# Table of electron affinity and minimum direct gap for sheets that contain cadmium

The table lists electron affinity and minimum direct gap for 6 sheets that contain cadmium. All values were calculated with HSE06@PBE in GPAW 26.7.0. Geometries were not relaxed here. They were taken from a relaxation with rev-vdW-DF2.

| crystal | form | electron affinity (eV) | minimum direct gap (eV) |
|---|---|---|---|
| CdSnP2S6 | 3 layers | 3.716 | 2.3 |
| CdPTe3 | 2 layers | 4.207 | 1.3 |
| CdSnCl4 | 2 layers | 3.504 | 4.2 |
| CdPbBr4 | 2 layers | 3.671 | 4.0 |
| CdH2O2 | single layer | 1.900 | 3.9 |
| CdMoTeO6 | 2 layers | 4.446 | 4.7 |

In this table, electron affinity and minimum direct gap show no clear relation. CdMoTeO6 has the largest electron affinity in the table, 4.446 eV. CdH2O2 has the smallest electron affinity, 1.900 eV.